### Maximum atomic spin moment, gap between filled and empty levels, distance to the site's neighbours and change in volume per atom of point defects in crystals that contain potassium

For 6 point defects in crystals that contain potassium, maximum atomic spin moment, gap between filled and empty levels, distance to the site's neighbours and change in volume per atom were computed at the PBE level with SIESTA, as listed below.

```
crystal,crystal structure,defect,max. spin moment of an atom (μB),gap between filled and empty levels (eV),mean distance to neighbours (Å),change in volume (%)
KMgF3,cubic perovskite,12.5% Bi,0.380,0.000,2.310,9.376
KSrCO3F,Amm2,"Bi-doped, +2% biaxial strain in the (11-20) plane, cell of 28 atoms",0.568,0.705,2.652,-0.660
K2CaC2O6,R-3m,25% Sr,0.230,0.666,2.752,-4.511
K6BrCl5,C2/m,10% S,0.844,0.000,3.231,0.758
K5Br2Cl3,C2/m,11.1% S,0.910,0.381,3.264,0.486
K2Te,Immm,"Bi-doped, +1% biaxial strain in the (110) plane, cell of 24 atoms",0.688,0.000,3.652,0.760
```

Where the change in volume per atom is larger, the gap between filled and empty levels is usually smaller. Counterexample: Bi-doped KSrCO3F, change in volume per atom -0.660 %, gap between filled and empty levels 0.705 eV, against K2CaC2O6 with 25% Sr, change in volume per atom -4.511 %, gap between filled and empty levels 0.666 eV. The change in volume per atom is larger for Bi-doped KSrCO3F, the gap between filled and empty levels larger.